**Fermi velocity and density of states near the Fermi level for a set of crystals of space group I4/mmm**

Collected here are the Fermi velocity and density of states near the Fermi level of 8 crystals of space group I4/mmm, as obtained from r2SCAN+SOC calculations in the unnamed plane-wave code. Relaxed structures were taken from a prior step with r2SCAN. As for the mean atomic mass, it follows from the formula rather than from the calculations.

```json
[
  {"crystal": "Ru2W", "mean atomic mass (u)": 128.66, "mean Fermi velocity (×10⁵ m/s)": 4.2, "DOS within 0.2 eV of the Fermi level (states/eV per atom)": 1.17},
  {"crystal": "Ti2AlCu", "mean atomic mass (u)": 46.57, "mean Fermi velocity (×10⁵ m/s)": 3.2, "DOS within 0.2 eV of the Fermi level (states/eV per atom)": 1.09},
  {"crystal": "Ti2Pd", "mean atomic mass (u)": 67.38, "mean Fermi velocity (×10⁵ m/s)": 4.5, "DOS within 0.2 eV of the Fermi level (states/eV per atom)": 0.59},
  {"crystal": "NbRu2", "mean atomic mass (u)": 98.35, "mean Fermi velocity (×10⁵ m/s)": 4.6, "DOS within 0.2 eV of the Fermi level (states/eV per atom)": 0.73},
  {"crystal": "Cu2Pt", "mean atomic mass (u)": 107.39, "mean Fermi velocity (×10⁵ m/s)": 7.5, "DOS within 0.2 eV of the Fermi level (states/eV per atom)": 0.38},
  {"crystal": "CsO2", "mean atomic mass (u)": 54.97, "mean Fermi velocity (×10⁵ m/s)": 0.9, "DOS within 0.2 eV of the Fermi level (states/eV per atom)": 2.17},
  {"crystal": "Ru2Mo", "mean atomic mass (u)": 99.36, "mean Fermi velocity (×10⁵ m/s)": 4.4, "DOS within 0.2 eV of the Fermi level (states/eV per atom)": 1.23},
  {"crystal": "AgAu3", "mean atomic mass (u)": 174.69, "mean Fermi velocity (×10⁵ m/s)": 12.2, "DOS within 0.2 eV of the Fermi level (states/eV per atom)": 0.27}
]
```

In most cases, a crystal with a higher Fermi velocity has a lower density of states near the Fermi level. An exception to the tendency is found in Ru2Mo and Ti2AlCu, where the Fermi velocity is higher for Ru2Mo (4.4 ×10⁵ m/s versus 3.2 ×10⁵ m/s) while the density of states near the Fermi level of Ru2Mo is higher (1.23 states/eV per atom versus 1.09 states/eV per atom). Of all the entries, AgAu3 reaches the highest Fermi velocity and CsO2 the lowest Fermi velocity, at 12.2 ×10⁵ m/s and 0.9 ×10⁵ m/s respectively.